For 12 point defects in crystals that contain oxygen I give here the maximum gap near the Fermi level, change in volume per atom and distance to the site's neighbours. The values come from my own calculations with r2SCAN, run in the unnamed code.

| crystal | crystal structure | defect | max. gap near the Fermi level (eV) | change in volume (%) | mean distance to neighbours (Å) |
|---|---|---|---|---|---|
| BaSnO3 | cubic perovskite | Ge-doped, cell of 40 atoms | 1.3 | −1.91 | 1.961 |
| Ga3InCu4O8 | P2/m | 12.5% Pd | 0.3 | 0.62 | 1.997 |
| Mg5ZnO6 | Amm2 | 5% Li | 3.1 | −0.59 | 2.095 |
| SnO2 | Pa-3 | P-doped, cell of 24 atoms | 0.7 | 8.23 | 2.169 |
| LiNbO3 | R3c | 25% Si | 3.2 | −0.27 | 1.804 |
| GeO2 | rutile | Nb-doped, cell of 24 atoms | 2.0 | 3.82 | 2.008 |
| AlAgO2 | P6_3/mmc | 12.5% As | 0.3 | 3.62 | 2.073 |
| Bi2SeO2 | I4/mmm | Sb-doped, cell of 45 atoms | 1.0 | 0.41 | 2.110 |
| Sr3SiO | Pnma | P-doped, cell of 40 atoms | 0.7 | 4.57 | 2.804 |
| CaWO4 | I4_1/a | Ba-doped, cell of 24 atoms | 4.7 | 7.29 | 2.649 |
| BaMg2P2O8 | R-3 | 12.5% As | 5.8 | 0.96 | 1.690 |
| BiVO4 | I4_1/a | 6.25% Cl | 1.4 | 7.95 | 2.343 |

Mg5ZnO6 with 5% Li and AlAgO2 with 12.5% As have nearly the same distance to the site's neighbours, 2.095 Å and 2.073 Å, but clearly different maximum gaps near the Fermi level: 3.1 eV and 0.3 eV. The maximum gap near the Fermi level does not follow the distance to the site's neighbours in any clear way here.